## Films that contain oxygen: work function and maximum atomic spin moment

The table below lists the calculated work function and maximum atomic spin moment of 7 films that contain oxygen, obtained with PBEsol in SIESTA 5.4.2. Structural relaxation was not part of these runs: it had been done before with PBE.

| crystal | crystal structure | film | work function (eV) | max. spin moment of an atom (μB) |
|---|---|---|---|---|
| VO2(100) | P4_2/mnm | 11.5 Å | 5.7 | 1.26 |
| TiVO4(100) | I-4m2 | 3.8 Å | 4.7 | 0.68 |
| NbVO4(100) | Imm2 | 8.0 Å | 4.3 | 1.73 |
| BaMnO3(11-20) | P6_3/mmc | 11.5 Å | 4.1 | 2.62 |
| Mn3Co2O5(001) | – | 11 Å, Co at the surface | 3.8 | 4.16 |
| Na2CoRuO4(010) | C2/m | 6.1 Å | 3.2 | 2.54 |
| MnO(001) | – | 11 Å, Mn at the surface | 3.0 | 4.57 |

If the rows are compared pairwise, the one with the larger work function usually has the smaller maximum atomic spin moment. Compare VO2(100) with TiVO4(100). With 5.7 eV against 4.7 eV, VO2(100) has the larger work function, and still its maximum atomic spin moment is larger: 1.26 μB against 0.68 μB. If only the 3 crystals that contain vanadium are taken, the mean work function is 4.9 eV. Without them it is 3.5 eV.